The table lists the substitution energy and density of states near the Fermi level of 8 point defects in crystals that contain titanium. All values were calculated with r2SCAN+D3(BJ)-ATM in the unnamed code.

| crystal | crystal structure | defect | substitution energy (eV) | DOS within 0.4 eV of the Fermi level (states/eV per atom) |
|---|---|---|---|---|
| TiB2 | P6/mmm | Sc-doped, cell of 24 atoms | 0.7 | 0.121 |
| TiSe2 | CdI2 type | Cd-doped, cell of 27 atoms | 4.0 | 0.291 |
| TiTaCN | R3m | Sb-doped, cell of 28 atoms | 6.4 | 0.303 |
| Ti5C2N3 | C2/m | P-doped, cell of 30 atoms | 2.1 | 0.338 |
| Ti2GaC | P6_3/mmc | N-doped, cell of 32 atoms | -2.1 | 0.347 |
| TiN | rock salt | Ba-doped, cell of 54 atoms | 8.9 | 0.397 |
| TiTe2 | CdI2 type | Bi-doped, cell of 27 atoms | 2.8 | 0.418 |
| TiAl3 | Cu3Au type | Nb-doped, cell of 32 atoms | 0.4 | 0.514 |

The density of states near the Fermi level is highest for Nb-doped TiAl3 and lowest for Sc-doped TiB2. The values are 0.514 states/eV per atom and 0.121 states/eV per atom. The substitution energy and the density of states near the Fermi level are not clearly related here. The defects considered are neutral. Energies use the pure elements as the source and sink of atoms.